For this report, the band gaps of 10 crystals that contain oxygen were calculated with r2SCAN+rVV10 using VASP 6.6.1, and the results are collected in the following table. The crystal structures used here had already been relaxed with PBE+D3(BJ) before these calculations were carried out. While the other values come from the calculations, the mean atomic mass is fixed by the formula of each crystal.

```
crystal    structure  mean atomic mass (u)  band gap (eV)
RbNaCl2O8        R3m                 25.61           5.06
Sb2O3           Pccn                 58.30           2.16
WO3             Cmcm                 57.96           1.04
NiO2            I4/m                 30.23           0.71
ZnSn3O4         Pmm2                 60.69           0.67
Sb2Te2O       P4/nmm                102.94           0.00
CdSn2O3         Cmm2                 66.30           0.00
Cu3AuO8         Amm2                 42.97           0.00
Sb2Te2O         C2/m                102.94           0.00
IrWO4          P-6m2                 73.34           0.00
```

Crystals with a larger band gap tend to have a lower mean atomic mass, although this is a general tendency and not a strict rule. ZnSn3O4 does not follow this trend, however: its band gap is larger than that of Cu3AuO8 (0.67 eV against 0.00 eV), yet its mean atomic mass, 60.69 u, is higher than the 42.97 u of Cu3AuO8. Another case that goes against the trend involves Sb2O3 and NiO2, where the band gap of Sb2O3 (2.16 eV) is larger than that of NiO2 (0.71 eV), while the mean atomic mass of Sb2O3, at 58.30 u, is higher than that of NiO2, at 30.23 u.